**Transverse speed of sound, density, mean nearest-neighbour distance and effective hole mass of crystals that contain sulfur**

Each row is one of 8 crystals that contain sulfur. The columns give the transverse speed of sound, density, mean nearest-neighbour distance and effective hole mass. These were calculated in the unnamed plane-wave code with PBEsol.

```
crystal	structure	transverse speed of sound (km/s)	density (g/cm³)	mean nearest-neighbour distance (Å)	hole mass (mₑ)
Zn2AlAgSO3	Cm	2.32	5.2	1.9531	2.43
CdAg2SiS4	I-42m	1.98	4.7	2.2828	0.88
Al2Au2SeS3	C2	1.75	6.2	2.3125	0.63
MgZnGaAgS4	I-4	2.43	3.9	2.3358	0.55
Mg3ZnCd2Se3S3	P31m	2.11	4.0	2.4430	0.34
Zn4TeSe2S	I-42m	2.34	5.3	2.3957	0.26
ZnCu2GeS4	I-42m	2.84	4.5	2.2661	0.25
Zn3Ga3SbAs2S3	Cm	2.73	4.9	2.3842	0.14
```

The transverse speed of sound and the effective hole mass tend to move in opposite directions. A higher transverse speed of sound mostly goes with a smaller effective hole mass. One exception is Zn2AlAgSO3. It has a higher transverse speed of sound than Al2Au2SeS3 (2.32 km/s against 1.75 km/s), but a larger effective hole mass (2.43 mₑ against 0.63 mₑ). Compare Zn2AlAgSO3 (transverse speed of sound 2.32 km/s) with Zn4TeSe2S (transverse speed of sound 2.34 km/s). The transverse speed of sound is nearly the same. The effective hole mass is not: 2.43 mₑ against 0.26 mₑ. The transverse speed of sound ranges from 1.75 km/s for Al2Au2SeS3 to 2.84 km/s for ZnCu2GeS4. Among the crystals, 3 contain selenium. On average, their transverse speed of sound is 2.07 km/s. The remaining crystals average 2.46 km/s.